Volume per atom and band gap of crystals of space group P-1

The values in the table are computed ones: the volume per atom and band gap of 7 crystals of space group P-1, from PBE runs in VASP 6.6.1.

```
crystal      volume per atom (Å³)  band gap (eV)
Na4TaSb3O12                  11.9            1.9
TiW2MoSi8                    13.8            0.0
CoCuP4                       14.7            0.0
MgWH2O5                      12.4            4.6
In2PO5                       13.1            2.0
TaNbRe2Si8                   13.9            0.0
Mg10ZnCdO12                  10.0            3.0
```

If you compare two crystals from the table, the one with the larger volume per atom usually has the smaller band gap. The tendency does not hold for MgWH2O5 and Na4TaSb3O12. The volume per atom of MgWH2O5 is larger, 12.4 Å³ compared with 11.9 Å³, but its band gap, 4.6 eV, is larger than that of Na4TaSb3O12, 1.9 eV. The mean band gap is 2.9 eV among the 4 crystals that contain oxygen and 0.0 eV among the rest.